Using r2SCAN in VASP 6.6.1, we calculated the maximum atomic spin moments of 8 crystals of four elements, and the results are collected in the table below. The structures used here come from an earlier relaxation with PBE+U, a different method from the one used for the values. Unlike the other columns, the mean atomic mass was not calculated but simply read off the chemical formula.

| crystal | structure | mean atomic mass (u) | max. spin moment of an atom (μB) |
|---|---|---|---|
| Ca2VCuF10 | P-1 | 27.5 | 0.97 |
| Rb2VOF4 | Cmcm | 39.2 | 1.03 |
| Sr4HfCr3O12 | Cmmm | 43.8 | 2.00 |
| CaCo3Ir4O12 | Im-3 | 58.9 | 2.27 |
| VCo3AsO8 | C2/m | 33.1 | 2.69 |
| LiMg2Mn3O8 | R3m | 24.9 | 3.28 |
| Sr2FeB6O12 | P-1 | 23.2 | 3.67 |
| NaLi2MnF6 | P2_1/c | 20.6 | 3.75 |

The maximum atomic spin moment spans the range from 0.97 μB for Ca2VCuF10 to 3.75 μB for NaLi2MnF6. On the whole, crystals with a higher mean atomic mass have a smaller maximum atomic spin moment, though the rule is not strict. The comparison of CaCo3Ir4O12 with Ca2VCuF10 goes against the trend. With 58.9 u to 27.5 u, CaCo3Ir4O12 has the higher mean atomic mass, but with 2.27 μB to 0.97 μB, its maximum atomic spin moment is the larger of the two. A mean maximum atomic spin moment of 1.56 μB for the 3 crystals that contain vanadium compares with 2.99 μB for all the others.